## Computed Young's modulus and Poisson's ratio: crystals with the cubic Laves structure

Each row of the table below is one of 8 crystals with the cubic Laves structure. The columns give the Young's modulus and Poisson's ratio, which we calculated with PBEsol in VASP.

| crystal | Young's modulus (GPa) | Poisson's ratio |
|---|---|---|
| LuRh2 | 210 | 0.310 |
| ZrCr2 | 150 | 0.371 |
| TiNi2 | 251 | 0.293 |
| NaCu2 | 95 | 0.273 |
| LuNi2 | 158 | 0.318 |
| HfIr2 | 362 | 0.286 |
| HfW2 | 258 | 0.318 |
| ScIr2 | 289 | 0.301 |

Looking down the Poisson's ratio column, we found the largest value for ZrCr2 (0.371) and the smallest for NaCu2 (0.273). We also compared the Poisson's ratio with the Young's modulus, but in this table the two showed no clear relation.